Table 1 gives calculated values of effective electron mass and band gap for 9 crystals that contain aluminium. The calculations used LAK and were run in VASP 6.6.1. The atomic positions and cell shapes had been optimised with PBEsol in advance. The mean atomic mass is included for reference. It is obtained from the formula rather than computed.

| crystal | structure | electron mass (mₑ) | mean atomic mass (u) | band gap (eV) |
|---|---|---|---|---|
| GaAlN2 | R-3m | 0.3 | 31 | 3.392 |
| Al3GaIn2N6 | Cm | 0.2 | 39 | 2.405 |
| YAlGa2N4 | Pm | 0.2 | 39 | 2.118 |
| Al2AsP | F-43m | 0.3 | 40 | 2.148 |
| AlGa6InN8 | Cm | 0.2 | 42 | 2.305 |
| YAlInN3 | Amm2 | 0.1 | 45 | 0.633 |
| AlIn2N3 | Imm2 | 0.2 | 50 | 1.289 |
| YAlIn2N4 | Pm | 0.2 | 50 | 1.485 |
| AlIn4P5 | R3m | 0.1 | 64 | 2.000 |

In most cases, a higher mean atomic mass goes with a smaller band gap. A counterexample is found in AlIn4P5 and YAlInN3. With 64 u against 45 u, AlIn4P5 has the higher mean atomic mass. With 2.000 eV against 0.633 eV, its band gap is still larger than that of YAlInN3.